The ionisation energy, band gap and electron affinity listed here for 14 films with (110) faces are calculated values. We obtained them with HSE06@PBE in GPAW. The atomic positions and cell shapes were taken from a prior relaxation with PBEsol.

| crystal | crystal structure | film | ionisation energy (eV) | band gap (eV) | electron affinity (eV) |
|---|---|---|---|---|---|
| Mg2As2O7(110) | C2/m | 15.3 Å | 9.02 | 5.40 | 3.6 |
| ZnO(110) | zinc blende | 6.5 Å | 7.51 | 3.02 | 4.5 |
| CdSe(110) | zinc blende | 4.3 Å | 6.26 | 2.69 | 3.6 |
| MgSiN2(110) | I-42d | 8.1 Å | 6.24 | 3.84 | 2.4 |
| MgCdTe2(110) | I-42d | 9.1 Å | 6.03 | 2.73 | 3.3 |
| ZnCdTeS(110) | – | 9 Å, S at the surface | 5.97 | 1.80 | 4.2 |
| MgZnO2(110) | P4/mmm | 4.2 Å | 5.92 | 2.92 | 3.0 |
| TlBr(110) | rock salt | 13.9 Å | 5.77 | 3.05 | 2.7 |
| In2AsP(110) | I-42d | 6.3 Å | 5.37 | 1.00 | 4.4 |
| HfGeTe4(110) | Cmc2_1 | 11.5 Å | 5.03 | 1.13 | 3.9 |
| ZrGeTe4(110) | Cmc2_1 | 11.5 Å | 4.96 | 1.11 | 3.9 |
| LiZnN(110) | half-Heusler | 5.2 Å | 4.96 | 1.64 | 3.3 |
| In5Sb2P3(110) | – | 10 Å, Sb at the surface | 4.55 | 0.81 | 3.7 |
| BaO(110) | rock salt | 5.9 Å | 3.66 | 2.30 | 1.4 |

- Mg2As2O7(110) has the highest ionisation energy in the table, at 9.02 eV. The lowest ionisation energy belongs to BaO(110), at 3.66 eV.
- As a rule, the ionisation energy is higher where the band gap is larger. This is a tendency, not a strict law.
- BaO(110) and In2AsP(110) are an example where the tendency fails: the band gap of BaO(110) is larger (2.30 eV against 1.00 eV), and still its ionisation energy, 3.66 eV, is lower than the 5.37 eV found for In2AsP(110).